**Lattice parameter a, band gap and density for a set of crystals with the cubic perovskite structure**

Using AM05 as implemented in Quantum ESPRESSO 7.5, the lattice parameter a, band gap and density of 13 crystals with the cubic perovskite structure were calculated. The results are shown below. Unlike the other columns, the mean atomic mass comes from the formula alone and not from the calculations.

| crystal | a (Å) | band gap (eV) | density (g/cm³) | mean atomic mass (u) |
|---|---|---|---|---|
| PbTiO3 | 3.9272 | 1.609 | 8.3 | 60.61 |
| SrTiO3 | 3.9004 | 1.852 | 5.1 | 36.70 |
| KPtF3 | 4.3237 | 0.000 | 6.0 | 58.23 |
| BaMoO3 | 4.0108 | 0.000 | 7.2 | 56.26 |
| KPdF3 | 4.2577 | 0.000 | 4.4 | 40.50 |
| CsGeI3 | 5.8983 | 0.400 | 4.7 | 117.25 |
| CsPbCl3 | 5.6657 | 1.988 | 4.1 | 89.29 |
| KMgF3 | 4.0236 | 7.026 | 3.1 | 24.08 |
| CsPbBr3 | 5.9436 | 1.642 | 4.6 | 115.96 |
| CsGeCl3 | 5.2619 | 0.771 | 3.6 | 62.38 |
| BaTaO3 | 4.0716 | 0.000 | 9.0 | 73.26 |
| BaPbO3 | 4.2763 | 0.000 | 8.3 | 78.51 |
| BaWO3 | 4.0200 | 0.000 | 9.4 | 73.83 |

Where the lattice parameter a is larger, the mean atomic mass is mostly higher as well. Not every pair follows the pattern. For KPtF3 and BaWO3, the lattice parameters a are 4.3237 Å and 4.0200 Å, so KPtF3 has the larger lattice parameter a, yet the mean atomic masses are 58.23 u and 73.83 u, and the mean atomic mass of KPtF3 is the lower one.

A further case of this kind is KPdF3 compared with PbTiO3. Although KPdF3 has the larger lattice parameter a of the two, at 4.2577 Å against 3.9272 Å, its mean atomic mass is lower, at 40.50 u against 60.61 u. The lattice parameter a is largest for CsPbBr3 and smallest for SrTiO3, with values of 5.9436 Å and 3.9004 Å.